Calculated volume per atom and band gap for 13 crystals that contain yttrium. Method PBE, program VASP. Mean atomic mass: taken from the formula, not computed. With PBE, band gaps are typically underestimated relative to measurement.

| crystal | structure | volume per atom (Å³) | band gap (eV) | mean atomic mass (u) |
|---|---|---|---|---|
| YHfTi2 | Pmm2 | 22.1 | 0.0 | 90.78 |
| LaYCl6 | P-6 | 25.8 | 3.8 | 55.06 |
| YScAl2Ga2N6 | Pmm2 | 10.6 | 1.5 | 34.28 |
| Ca2YNbO6 | Cc | 15.3 | 3.5 | 35.80 |
| YCo6Ge6 | P6/mmm | 13.6 | 0.0 | 67.56 |
| Y2AgGe2 | P4/mbm | 21.9 | 0.0 | 86.19 |
| YTaSi2O8 | I-4 | 10.2 | 3.4 | 37.83 |
| YPbPTe | P4/mmm | 28.9 | 0.0 | 113.67 |
| Y2Sc3Al2N7 | Imm2 | 11.7 | 0.5 | 33.19 |
| YTiAl2O6 | P4/mmm | 9.9 | 0.0 | 28.67 |
| Y3Pd4 | R-3 | 20.9 | 0.0 | 98.91 |
| KYPt2As2 | Pmm2 | 22.5 | 0.0 | 111.33 |
| YSc2Al2N5 | Cm | 11.1 | 0.6 | 30.28 |

Crystals with a higher mean atomic mass mostly have a larger volume per atom as well. Y3Pd4 vs LaYCl6: the mean atomic mass of Y3Pd4 is higher (98.91 u vs 55.06 u), its volume per atom smaller (20.9 Å³ vs 25.8 Å³). Contrary to the trend. Of all entries, YPbPTe has the largest volume per atom and YTiAl2O6 the smallest (28.9 Å³ and 9.9 Å³). 4 crystals contain aluminium. Their mean volume per atom is 10.8 Å³, against 20.1 Å³ for the rest.